## Crystals that contain arsenic: Debye temperature, shear modulus, longitudinal speed of sound and elastic constant C12

Given: the Debye temperature, shear modulus, longitudinal speed of sound and elastic constant C12 of 13 crystals that contain arsenic, as calculated with PET-MAD-S 1.6 in UPET 0.3.1.

| crystal | elastic Debye temperature (K) | shear modulus (GPa) | longitudinal speed of sound (km/s) | C12 (GPa) |
|---|---|---|---|---|
| NaMgAs (P4/nmm) | 334 | 25 | 4.845 | 4.83 |
| Ga3SbAs2 (I-4m2) | 298 | 37 | 4.479 | 19.70 |
| Al5As2P3 (I-4m2) | 463 | 44 | 6.746 | 26.07 |
| Al2GaBiAs2 (I-4m2) | 288 | 34 | 4.471 | 26.23 |
| Al2BiAs (P3m1) | 264 | 29 | 4.275 | 37.29 |
| Ga6SbAs5 (P31m) | 311 | 39 | 4.610 | 39.28 |
| Al4SbAsP2 (R3m) | 395 | 38 | 6.008 | 42.00 |
| Ca2Cu2AsP (P-6m2) | 405 | 49 | 5.447 | 43.90 |
| BeHgSn2As4 (I-4) | 256 | 32 | 4.074 | 45.56 |
| In2AsP (P3m1) | 257 | 28 | 4.349 | 45.60 |
| Al7AsP6 (R3m) | 511 | 46 | 7.389 | 47.51 |
| Ga6SbAs3N2 (P3m1) | 304 | 34 | 4.686 | 64.82 |
| Mg4As2O9 (P-3c1) | 724 | 97 | 8.108 | 112.98 |

As a tendency, the Debye temperature is higher where the longitudinal speed of sound is higher. The tendency does not hold for Al4SbAsP2 against Ca2Cu2AsP. With a longitudinal speed of sound of 6.008 km/s against 5.447 km/s, Al4SbAsP2 still has a Debye temperature of 395 K, which is lower than the 405 K of Ca2Cu2AsP. Mg4As2O9 has the highest longitudinal speed of sound in the table, 8.108 km/s. BeHgSn2As4 has the lowest longitudinal speed of sound, 4.074 km/s.